**Crystals of three elements and their calculated band gaps on the k-point mesh**

We take 8 crystals of three elements and compare their band gaps on the k-point mesh, calculated with PBE+U using VASP. Gaps under 0.1 eV are given as zero. No calculation is needed for the mean atomic mass, since the formula fixes it.

```
crystal,gap on the k-point mesh (eV),mean atomic mass (u)
EuTi4Fe8 (I4/mmm),0.00,60.78
Na2NiF5 (C2/m),2.43,24.96
TiFe2O5 (Cmcm),2.38,29.94
Li3CrF6 (P-4n2),4.14,18.68
CsMn2O3 (R-3m),0.17,48.46
Gd2MgAl3 (P6_3/mmc),0.00,69.96
Gd5SnPb3 (P6_3/mcm),0.00,169.62
GdTl6Fe6 (Immm),0.00,132.20
```

As the mean atomic mass goes up, the band gap on the k-point mesh mostly goes down.